Calculations with PBE in VASP give the net spin moment per atom and formation energy listed below for 7 crystals of space group P3m1 that contain silicon.

```
crystal      net moment per atom (μB)  formation energy (eV/atom)
Fe6Si3Ge2Sn                       0.6                       -0.20
Fe6Si3SnPb2                       0.6                        0.03
NiSi9BC9                          0.0                        0.02
VSi5C6                            0.1                       -0.15
VSi4SnC4                          0.2                        0.29
Nb3Mn8Si                          0.1                       -0.15
Co7SiGe                           1.0                       -0.14
```

Knowing the net spin moment per atom of a crystal in this table gives no clear indication of its formation energy. Of all crystals listed, VSi4SnC4 has the highest formation energy (0.29 eV/atom), while Fe6Si3Ge2Sn has the lowest (-0.20 eV/atom). It should be borne in mind that such calculations do not establish whether every one of these crystals can be made. Some are known only on paper.